### Values of density of states near the Fermi level and defect formation energy for point defects in crystals that contain niobium

The table below lists the density of states near the Fermi level and defect formation energy of 6 point defects in crystals that contain niobium, calculated with PBEsol in VASP.

\begin{tabular}{lrrrr}
\hline
crystal & crystal structure & defect & DOS within 0.4 eV of the Fermi level (states/eV per atom) & defect formation energy (eV) \\
\hline
Nb3C2I & P-3m1 & C vacancy, cell of 23 atoms & 0.435 & 1.4 \\
TiTaNbO6 & C2/m & Ta vacancy (site 2 of 2), cell of 35 atoms & 0.197 & 2.5 \\
NbMoB4 & Pmmm & Nb vacancy, cell of 23 atoms & 0.357 & 1.8 \\
Nb2CS & P6\_3/mmc & N interstitial, cell of 33 atoms & 0.452 & 2.2 \\
Hf3Nb2CN4 & R-3m & Nb vacancy, cell of 39 atoms & 0.289 & 2.7 \\
Ba2HfNbO6 & P4/mmm & O vacancy (next to 1 Hf and 1 Nb), cell of 29 atoms & 0.263 & 6.5 \\
\hline
\end{tabular}

As a rule, though with some exceptions, the defect formation energy is lower for crystals whose density of states near the Fermi level is higher. The tendency does not hold for the N interstitial in Nb2CS and the C vacancy in Nb3C2I: the N interstitial in Nb2CS has the higher density of states near the Fermi level of the two, 0.452 states/eV per atom against 0.435 states/eV per atom, but its defect formation energy, 2.2 eV, is higher than that of the C vacancy in Nb3C2I, 1.4 eV. Among these crystals, the O vacancy in Ba2HfNbO6 shows the highest defect formation energy (6.5 eV), while the C vacancy in Nb3C2I shows the lowest (1.4 eV). Each defect is neutral, and its energy is taken relative to the pure elements with which atoms are exchanged.